Below are maximum zone-centre phonon frequency without LO shift and formation energy of 8 crystals of four elements, calculated with MACE-MPA-0 using MACE 0.3.16.

```
crystal	max. phonon at Γ, no LO shift (cm⁻¹)	formation energy (eV/atom)
LaY2Sc3O9 (Cm)	618.1	-3.5737
YSc2AlO6 (P4/mmm)	603.6	-2.5671
YTlPdO4 (I4mm)	602.6	-1.6112
TiAl2Ru2W (Imm2)	433.0	-0.2907
Pt2Ir2SiGe3 (Pm)	349.0	-0.4895
MnFeNi4Pt2 (C2/m)	279.9	-0.1744
Si2GeSnTe8 (P3)	277.8	0.0914
MgSnPbTe3 (P3m1)	199.0	-0.5123
```

Formation energy ranges from −3.5737 eV/atom for LaY2Sc3O9 up to 0.0914 eV/atom for Si2GeSnTe8. On the whole, formation energy runs against maximum zone-centre phonon frequency without LO shift: where the maximum zone-centre phonon frequency without LO shift is higher, the formation energy tends to be lower. TiAl2Ru2W and MgSnPbTe3 go against this: TiAl2Ru2W has the higher maximum zone-centre phonon frequency without LO shift of the two (433.0 cm⁻¹ against 199.0 cm⁻¹), yet its formation energy is higher, −0.2907 eV/atom against −0.5123 eV/atom. For the 3 entries that contain yttrium, the mean formation energy comes to −2.5840 eV/atom, while the rest come to −0.2751 eV/atom.